## Crystals that contain selenium, calculated minimum direct gap, volume per atom and density

For 18 crystals that contain selenium, the minimum direct gap, volume per atom and density were calculated with LDA in CP2K and are given in the table. Whether each of these crystals can be made is not shown by such calculations. Some of them exist only on paper.

```
crystal     structure  minimum direct gap (eV)  volume per atom (Å³)  density (g/cm³)
Mg5Se2S3          R3m                    2.405                  23.8             2.62
MgZnSeS           R3m                    1.772                  22.2             3.76
MgZn2SeS2       I-4m2                    1.837                  20.9             3.94
Y3InSe3S3         R3m                    1.667                  24.5             4.85
NaSbSe2          R-3m                    0.779                  24.6             5.10
Y2Se3            R-3m                    2.012                  26.5             5.21
MgAg2GeSe4        I-4                    0.336                  24.7             5.29
NaInSe2          R-3m                    1.143                  23.1             5.31
In2Se3           Pnma                    0.724                  28.7             5.39
Zn2TeSe         I-42d                    1.202                  24.5             5.73
MgCd2HgSe4      I-42m                    0.474                  27.3             5.83
Cd4Te3Se           Cm                    0.369                  32.0             5.91
ZrSe2        P4_2/nmc                    0.349                  22.8             6.05
CdHgSnSe3        P3m1                    0.636                  30.3             6.11
As4Te4SeS        P2/m                    0.540                  25.0             6.11
Sc3BiTe5Se         Cm                    0.483                  28.4             6.19
Sb4Te3Se3          Pm                    0.450                  29.4             6.26
GaInTl2Se4      I-42m                    0.164                  25.5             7.40
```

Minimum direct gap ranges from 0.164 eV for GaInTl2Se4 to 2.405 eV for Mg5Se2S3. As a rule, a higher density goes with a smaller minimum direct gap, though not in every case. The tendency fails for CdHgSnSe3 and MgAg2GeSe4. Although CdHgSnSe3 has the higher density (6.11 g/cm³ against 5.29 g/cm³), its minimum direct gap is larger (0.636 eV against 0.336 eV). Mean minimum direct gap: 1.644 eV for the 5 crystals that contain sulfur, 0.702 eV for the rest. Compare Y2Se3 and MgAg2GeSe4: density 5.21 g/cm³ and 5.29 g/cm³, minimum direct gap 2.012 eV and 0.336 eV. Similar in one, clearly apart in the other.